Calculated volume per atom and density of crystals that contain oxygen

For 18 crystals that contain oxygen, the volume per atom and density were calculated with PBE. The program used was VASP. The table below shows the results. Unlike the other columns, the mean atomic mass is fixed by the formula and needs no calculation. With PBE, calculated volumes tend to be slightly too large. As a result, the densities come out slightly too low.

| crystal | structure | mean atomic mass (u) | volume per atom (Å³) | density (g/cm³) |
|---|---|---|---|---|
| HfMoO4 | I4/mmm | 56 | 10.60 | 8.8 |
| CeHf3O8 | P4/mmm | 67 | 11.51 | 9.7 |
| MgNb2O4 | spinel | 39 | 11.80 | 5.5 |
| AgO | CsCl type | 62 | 12.01 | 8.6 |
| Hf2TaO3 | P-4m2 | 98 | 13.13 | 12.3 |
| Na4MgCo2O6 | P1 | 25 | 13.20 | 3.2 |
| KNbO3 | P4mm | 36 | 13.41 | 4.5 |
| KCdCO3F | P-6m2 | 33 | 14.71 | 3.7 |
| SrHg3O4 | Pm | 94 | 15.66 | 10.0 |
| AgO | zinc blende | 62 | 16.05 | 6.4 |
| SrTi2O4 | F-43m | 35 | 16.24 | 3.6 |
| PbO2 | Aea2 | 80 | 16.29 | 8.1 |
| Cd2TeO3 | P-6m2 | 67 | 16.45 | 6.7 |
| Ge2BiO2 | P6mm | 77 | 17.00 | 7.5 |
| In3O2 | P-3m1 | 75 | 18.62 | 6.7 |
| CaGa2O2 | C2/m | 42 | 20.00 | 3.5 |
| TaSnO | P4/mmm | 105 | 21.93 | 8.0 |
| Bi4O | R-3m | 170 | 26.29 | 10.8 |

When the crystals are compared by mean atomic mass, those with a higher mean atomic mass mostly also have a higher density. The tendency does not hold for In3O2 and HfMoO4. For In3O2, the mean atomic mass is 75 u and the density is 6.7 g/cm³. For HfMoO4, they are 56 u and 8.8 g/cm³. So In3O2 has the higher mean atomic mass but the lower density. Why is In3O2 less dense than HfMoO4? Its atoms take up more room, with a volume per atom of 18.62 Å³ compared with 10.60 Å³. Since density is the mean atomic mass divided by the volume per atom, this outweighs the heavier atoms of In3O2. The tendency also fails for TaSnO and CeHf3O8. TaSnO has the higher mean atomic mass of the two (105 u and 67 u), yet the density of TaSnO, 8.0 g/cm³, is lower than the 9.7 g/cm³ of CeHf3O8. A larger volume per atom accounts for the lower density of TaSnO. Each atom of TaSnO occupies 21.93 Å³, while each atom of CeHf3O8 occupies 11.51 Å³. Density is mean atomic mass over volume per atom, so TaSnO ends up less dense than CeHf3O8 despite its heavier atoms. Averaged over the 3 crystals that contain hafnium, the density is 10.3 g/cm³. Averaged over the rest, it is 6.5 g/cm³.